For 16 point defects in crystals that contain phosphorus, we calculated the distance to the site's neighbours and change in volume per atom with PET-OMat-S as implemented in UPET.

```
crystal,crystal structure,defect,mean distance to neighbours (Å),change in volume (%)
AlGa4P5,R3m,8.33% Sn,2.528,1.65
K4ZnAsP,R3m,"Cs-doped, cell of 28 atoms",3.819,1.93
CdGeP2,I-42d,"Te-doped, cell of 32 atoms",2.776,2.65
Ga2PN,P3m1,"Mg-doped, cell of 36 atoms",1.999,0.06
Al4In4Sb3AsP4,R3m,"Pb-doped, cell of 32 atoms",2.768,1.12
Ta2AsP,Imm2,5.56% Hf,2.620,0.65
GaBP2,R3m,"Zn-doped, cell of 28 atoms",2.278,-0.69
AlInAsP,Pm,"Ge-doped, cell of 24 atoms",2.537,0.43
In2SbP,R3m,25% C,2.287,-6.09
Ga7Sb3P4,Cm,"Sn-doped, cell of 28 atoms",2.626,-0.11
In3AsP2,Cm,8.33% Ru,2.335,-2.49
GaIn3P4,R3m,"Ge-doped, cell of 32 atoms",2.479,0.50
Al4As3P,Amm2,5.56% C,2.012,-2.71
Al2GaIn3P6,P3m1,16.7% Sn,2.883,4.80
Al2In2Sb3P,R3m,"Ge-doped, cell of 32 atoms",2.625,0.38
Al2AsP,P3m1,"In-doped, cell of 36 atoms",2.587,1.24
```

The distance to the site's neighbours is largest for Cs-doped K4ZnAsP and smallest for Mg-doped Ga2PN. In most cases, the crystals with the larger distance to the site's neighbours also have the larger change in volume per atom. A departure from this pattern appears for Sn-doped Ga7Sb3P4 and AlGa4P5 with 8.33% Sn. The distance to the site's neighbours is larger for Sn-doped Ga7Sb3P4 (2.626 Å) than for AlGa4P5 with 8.33% Sn (2.528 Å), yet the change in volume per atom is smaller for Sn-doped Ga7Sb3P4 (-0.11 %) than for AlGa4P5 with 8.33% Sn (1.65 %). A similar distance to the site's neighbours does not guarantee a similar change in volume per atom. Zn-doped GaBP2 and In2SbP with 25% C have a distance to the site's neighbours of 2.278 Å and 2.287 Å but a change in volume per atom of -0.69 % and -6.09 %.